## Effective hole mass, mean nearest-neighbour distance and formation energy for a set of crystals that contain lead

VASP 6.6.1 calculations with PBE gave the effective hole mass, mean nearest-neighbour distance and formation energy of the 10 crystals that contain lead in the table.

| crystal | hole mass (mₑ) | mean nearest-neighbour distance (Å) | formation energy (eV/atom) |
|---|---|---|---|
| CaTi2PbO6 (P4mm) | 0.80 | 1.9788 | -2.728 |
| BaZr2TiPb2O9 (P3m1) | 1.71 | 2.1394 | -2.700 |
| Zr2TiPb3O9 (Amm2) | 0.59 | 2.0723 | -2.432 |
| HfTiPb2O6 (P4/mmm) | 0.46 | 2.1608 | -2.418 |
| TiSiPb2O6 (P4/mmm) | 0.43 | 2.0371 | -2.073 |
| CaWPb2O6 (I4/m) | 0.84 | 2.1162 | -1.985 |
| Cs2SnPbI3Cl3 (Pmmm) | 0.13 | 3.1728 | -1.271 |
| CsPbI3 (cubic perovskite) | 0.16 | 3.4692 | -1.128 |
| BaPb3Se4 (Pm-3m) | 0.17 | 3.1702 | -0.926 |
| CdPbS2 (P3m1) | 0.79 | 2.6423 | -0.475 |

The mean nearest-neighbour distance ranges from 1.9788 Å for CaTi2PbO6 to 3.4692 Å for CsPbI3. Crystals with a larger mean nearest-neighbour distance tend to have a higher formation energy. Not every pair fits. Although the mean nearest-neighbour distance of BaZr2TiPb2O9 is larger than that of TiSiPb2O6 (2.1394 Å, 2.0371 Å), its formation energy, -2.700 eV/atom, is lower than the -2.073 eV/atom of TiSiPb2O6.